### Calculated distance to the site's neighbours and change in volume per atom of tin-doped crystals

For 21 tin-doped crystals, distance to the site's neighbours and change in volume per atom were calculated with LAMMPS 22 Jul 2025 at the rigid-ion Morse level, and the results are collected below.

| crystal | crystal structure | defect | mean distance to neighbours (Å) | change in volume (%) |
|---|---|---|---|---|
| Ni2SiO4 | spinel | Sn-doped, cell of 28 atoms | 1.896 | 5.3 |
| Ba2SiO4 | Pnma | Sn-doped, cell of 28 atoms | 1.879 | 4.8 |
| Zn2SiO4 | I-42d | Sn-doped, cell of 28 atoms | 1.906 | 4.0 |
| MgSiO3 | R32 | Sn-doped, cell of 40 atoms | 2.024 | 3.5 |
| SiGeO4 | P-42_1m | Sn-doped, cell of 24 atoms | 1.996 | 3.5 |
| BaAl2Si2O8 | P-3 | Sn-doped, cell of 39 atoms | 1.888 | 3.1 |
| MgCoGeO4 | Imma | Sn-doped, cell of 28 atoms | 2.024 | 2.6 |
| CaGe2O5 | Pbam | Sn-doped, cell of 32 atoms | 2.013 | 2.6 |
| Mg2SiO4 | spinel | Sn-doped, cell of 56 atoms | 1.909 | 2.5 |
| SiO2 | P4_2/mnm | Sn-doped, cell of 48 atoms | 1.981 | 2.5 |
| Sc2Ge2O7 | C2/m | Sn-doped, cell of 33 atoms | 1.909 | 2.5 |
| MnGeO3 | R-3 | Sn-doped, cell of 40 atoms | 2.015 | 2.0 |
| TiO2 | P4_2/mnm | Sn-doped, cell of 24 atoms | 2.035 | 1.8 |
| TiSi2O6 | C222 | Sn-doped, cell of 36 atoms | 1.911 | 1.7 |
| GeO2 | P4_2/mnm | Sn-doped, cell of 48 atoms | 2.009 | 1.6 |
| Mg2GeO4 | spinel | Sn-doped, cell of 56 atoms | 1.910 | 1.5 |
| SrTiO3 | cubic perovskite | Sn-doped, cell of 40 atoms | 2.026 | 1.4 |
| BaTiO3 | cubic perovskite | Sn-doped, cell of 40 atoms | 2.066 | 1.2 |
| TiZnO3 | R-3 | Sn-doped, cell of 40 atoms | 2.025 | 1.1 |
| TiCoO3 | R-3 | Sn-doped, cell of 40 atoms | 2.026 | 1.1 |
| ZrO2 | P2_1/c | Sn-doped, cell of 24 atoms | 2.162 | 0.5 |

As a rule, a larger distance to the site's neighbours goes along with a smaller change in volume per atom in this table. Against this trend, Sn-doped MgSiO3 has a larger distance to the site's neighbours than Sn-doped Mg2GeO4 (2.024 Å and 1.910 Å), but its change in volume per atom of 3.5 % is larger than the 1.5 % of Sn-doped Mg2GeO4. Close in distance to the site's neighbours, at 1.906 Å and 1.911 Å, Sn-doped Zn2SiO4 and Sn-doped TiSi2O6 still lie well apart in change in volume per atom, with 4.0 % and 1.7 %.